# Films with (100) faces: band gap, ionisation energy and surface energy

The table lists 11 films with (100) faces. For each, it gives the band gap, ionisation energy and surface energy. All values were calculated with PBE in CP2K.

\begin{tabular}{lrrrrr}
\hline
crystal & crystal structure & film & band gap (eV) & ionisation energy (eV) & surface energy (J/m²) \\
\hline
HfWO4(100) & P2\_1 & 9.9 Å & 0.299 & 4.582 & 1.05 \\
YSc4N5(100) & C2/m & 9.4 Å & 0.639 & 3.816 & 2.77 \\
In2SeS(100) & Pmn2\_1 & 6.1 Å & 0.708 & 5.289 & 0.50 \\
Pb3TeSe2(100) & Immm & 12.8 Å & 0.968 & 4.581 & 0.14 \\
GaAlP2(100) & P-4m2 & 9.7 Å & 1.011 & 5.518 & 0.85 \\
MnCdTe2(100) & Pmn2\_1 & 4.6 Å & 1.296 & 5.069 & 0.21 \\
HfSnO4(100) & Cmmm & 6.8 Å & 1.613 & 7.850 & 0.72 \\
LuTiClO3(100) & C2/m & 4.8 Å & 2.418 & 6.682 & 0.76 \\
Sr2MgWO6(100) & I4/m & 5.6 Å & 2.696 & 4.889 & 1.04 \\
MgTa2O6(100) & P4\_2/mnm & 4.8 Å & 3.382 & 8.140 & 0.99 \\
SrZrO3(100) & Pnma & 11.8 Å & 3.662 & 5.729 & 1.10 \\
\hline
\end{tabular}

The ionisation energy and the band gap tend to rise together. A higher ionisation energy usually comes with a larger band gap. Some crystals may not follow. GaAlP2(100) and Sr2MgWO6(100) break this trend. GaAlP2(100) has the higher ionisation energy of the two, 5.518 eV against 4.889 eV. Yet its band gap is smaller: 1.011 eV against 2.696 eV. SrZrO3(100) has the largest band gap in the table, at 3.662 eV. HfWO4(100) has the smallest, at 0.299 eV. Averages help here. The 6 crystals that contain oxygen reach a mean band gap of 2.345 eV. The rest give a mean of 0.924 eV.